**Calculated lattice parameter c, minimum optical phonon frequency, mean nearest-neighbour distance and elastic constant C13 for crystals of space group P422**

For 11 crystals of space group P422 I have put together the lattice parameter c, minimum optical phonon frequency, mean nearest-neighbour distance and elastic constant C13 below. None of these numbers are measured. They come from MACE-MPA-0 calculations run in MACE.

```
crystal     c (Å)  min. optical phonon at Γ (cm⁻¹)  mean nearest-neighbour distance (Å)  C13 (GPa)
Mn2ZnIn8Cu   5.51                            45.94                                 2.81         38
ZrWTe8       6.84                            63.72                                 2.86         10
CoNiW8Si2    4.83                            58.52                                 2.47        230
TaNbS8       6.18                           104.34                                 2.30          9
TaNbTe8      6.67                            65.00                                 2.89         17
TaNbSe8      6.29                            82.31                                 2.59         16
TiWTe8       6.66                           −47.36                                 2.84         16
HfWSe8       6.48                            63.52                                 2.58          7
Mn2In8CuAg   5.67                            40.87                                 2.82         39
HfWTe8       6.80                            37.80                                 2.86         11
Mn2In8NiCu   5.61                            41.27                                 2.78         41
```

On the whole, the elastic constant C13 goes down as the lattice parameter c goes up: where the lattice parameter c is larger, the elastic constant C13 is mostly lower. The tendency does not hold for TaNbTe8 and TaNbS8. Although TaNbTe8 has a larger lattice parameter c (6.67 Å against 6.18 Å), its elastic constant C13 (17 GPa) is higher than that of TaNbS8 (9 GPa). Look at TaNbS8 9 GPa, TaNbSe8 16 GPa, TaNbTe8 17 GPa, where just one element goes down the periodic table within its group. The elastic constant C13 increases throughout. Before you use these phonon frequencies, keep in mind that any negative value stands for an imaginary frequency. Such a frequency shows that the structure given here is not stable.